### Calculated transverse speed of sound, Poisson's ratio, basal-plane product of resistivity and mean free path and basal-plane Drude plasma energy of crystals of space group I4/mmm

The table lists the transverse speed of sound, Poisson's ratio, basal-plane product of resistivity and mean free path and basal-plane Drude plasma energy of 12 crystals of space group I4/mmm, calculated with PBEsol in the unnamed plane-wave code.

| crystal | transverse speed of sound (km/s) | Poisson's ratio | basal-plane product of resistivity and mean free path (×10⁻¹⁶ Ω m²) | basal-plane Drude plasma energy (eV) |
|---|---|---|---|---|
| ZrCu2Si2 | 3.413 | 0.294 | 25.452 | 3.18 |
| Ti2VC3 | 6.179 | 0.212 | 11.822 | 4.37 |
| TiIr3 | 3.207 | 0.254 | 8.865 | 5.11 |
| LuAu2 | 1.738 | 0.328 | 15.916 | 5.19 |
| Ta3Cu2 | 2.229 | 0.337 | 8.572 | 5.37 |
| NiAgRh2 | 2.578 | 0.340 | 5.354 | 6.41 |
| Ti2NbCN2 | 5.679 | 0.224 | 6.545 | 7.34 |
| Nb2Mo3 | 3.138 | 0.324 | 7.476 | 7.55 |
| Cu2Ir | 2.357 | 0.342 | 5.319 | 7.58 |
| Al4Pt | 2.748 | 0.305 | 7.774 | 8.13 |
| ZrNb2CN2 | 4.549 | 0.267 | 5.915 | 8.38 |
| InCuAu2 | 1.161 | 0.433 | 8.415 | 8.71 |

Of the crystals in the table, Ti2VC3 has the highest transverse speed of sound, 6.179 km/s, and InCuAu2 the lowest transverse speed of sound, 1.161 km/s. Crystals with a higher transverse speed of sound tend to have a lower Poisson's ratio, though not without exception. NiAgRh2 and LuAu2 go against this tendency: NiAgRh2 has the higher transverse speed of sound of the two (2.578 km/s against 1.738 km/s), yet its Poisson's ratio, 0.340, is higher than that of LuAu2, 0.328. Taking the 3 crystals that contain carbon as a group, their mean transverse speed of sound is 5.469 km/s, against 2.508 km/s for all others.